Crystals of space group P3m1: elastic constant C11 and elastic constant C12

The 7 crystals of space group P3m1 in the table below are compared by their elastic constant C11 and elastic constant C12. Every entry is a calculated value, obtained with PBEsol as implemented in CP2K.

```
crystal	C11 (GPa)	C12 (GPa)
ScInN2	222.37	123
Pb2SbCl	41.20	20
Cd2TeSe	65.85	39
Pb2SbI	35.82	16
Pb2SbBr	38.36	18
CdPbTe2	40.43	22
Al3SbAs2	112.08	38
```

Crystals with a higher elastic constant C11 tend, on the whole, to have a higher elastic constant C12 as well. One departure from the rule concerns Pb2SbCl and CdPbTe2. Although Pb2SbCl has the higher elastic constant C11 (41.20 GPa, compared with 40.43 GPa), its elastic constant C12 of 20 GPa is lower than the 22 GPa of CdPbTe2.